**Outward shift of the neighbours, maximum shift of a host atom and defect formation energy in a set of point defects in crystals that contain indium**

This table presents the outward shift of the neighbours, maximum shift of a host atom and defect formation energy of 9 point defects in crystals that contain indium. The values were computed with PBEsol using VASP 6.6.1.

```
crystal      crystal structure                                             defect  mean outward shift of neighbours (Å)  max. shift of a host atom (Å)  defect formation energy (eV)
AlIn2N3                   Imm2                Al-on-In antisite, cell of 30 atoms                                 -0.21                          0.222                        -2.688
Al2GaIn2As5                R3m  As-on-Al antisite (site 1 of 2), cell of 30 atoms                                  0.12                          0.152                         2.020
In6SbAs2P3               P-4m2         In vacancy (site 3 of 3), cell of 23 atoms                                 -0.29                          0.337                         3.654
Al2GaInP4                   Pm                Al-on-In antisite, cell of 32 atoms                                 -0.14                          0.140                        -0.844
InCo3SnS2                 R-3m                 S-on-Sn antisite, cell of 28 atoms                                 -0.05                          0.192                         1.472
YInO3                      R32          O vacancy (site 2 of 2), cell of 29 atoms                                 -0.05                          0.200                         4.344
Al2InSb3                  Imm2                       In vacancy, cell of 29 atoms                                 -0.44                          0.531                         2.413
GaInAs2                  P-4m2                       Ga vacancy, cell of 31 atoms                                 -0.29                          0.307                         3.218
GaIn3As3P                 Pmm2                As-on-Ga antisite, cell of 32 atoms                                  0.11                          0.135                         1.753
```

The maximum shift of a host atom is largest for the In vacancy in Al2InSb3, with 0.531 Å, and smallest for the As-on-Ga antisite in GaIn3As3P, with 0.135 Å. As a rule, those crystals whose outward shift of the neighbours is larger have a maximum shift of a host atom that is smaller. Not every pair follows the trend. The S-on-Sn antisite in InCo3SnS2, whose outward shift of the neighbours is larger than that of the Al-on-In antisite in Al2GaInP4 (-0.05 Å versus -0.14 Å), has a maximum shift of a host atom of 0.192 Å, which is larger than the 0.140 Å found for the Al-on-In antisite in Al2GaInP4. A mean maximum shift of a host atom of 0.183 Å is found for the 4 entries that contain gallium, against 0.296 Å for the rest of the table. The energies listed refer to neutral defects and to exchange of atoms with the pure elements.